On the net spin moment per atom and degree of spin polarisation near the Fermi level of crystals that contain iron

Calculations with r2SCAN in the unnamed plane-wave code provide the net spin moment per atom and degree of spin polarisation near the Fermi level of the 9 crystals that contain iron gathered in the table below. The crystal structures used here had been relaxed beforehand with PBE. The column of mean atomic masses is derived from the formulae and does not depend on the calculations.

```
crystal	structure	net moment per atom (μB)	mean atomic mass (u)	degree of spin polarisation (%)
FeCo	CsCl type	2.424	57	12.17
FeCoPd2	P4/mmm	1.486	82	44.16
Fe5Co2Pd3	P4/mmm	2.015	72	45.26
Al2Ga3Fe5	C2/m	1.205	54	46.04
FeCoNi2	P4/mmm	1.519	58	58.51
Fe5Co2Ni3	P4/mmm	1.974	57	65.16
AlGaFe2	P4/mmm	0.983	52	67.73
Fe4Ni	C2/m	2.341	56	70.63
FeO	rock salt	2.000	36	99.39
```

Of the crystals listed, FeO has the highest degree of spin polarisation near the Fermi level, 99.39 %, and FeCo the lowest, at 12.17 %. The mean atomic mass and the degree of spin polarisation near the Fermi level tend to run in opposite directions: where the mean atomic mass is higher, the degree of spin polarisation near the Fermi level is mostly lower. Compare Fe5Co2Pd3 and FeCo. Although the mean atomic mass of Fe5Co2Pd3 is higher (72 u against 57 u), its degree of spin polarisation near the Fermi level (45.26 %) is higher than the 12.17 % of FeCo. The comparison of Fe5Co2Ni3 with Al2Ga3Fe5 also runs against the trend. With a mean atomic mass of 57 u, Fe5Co2Ni3 exceeds the 54 u of Al2Ga3Fe5 and thus has the higher mean atomic mass, but its degree of spin polarisation near the Fermi level (65.16 %) is higher than the value of 46.04 % obtained for Al2Ga3Fe5.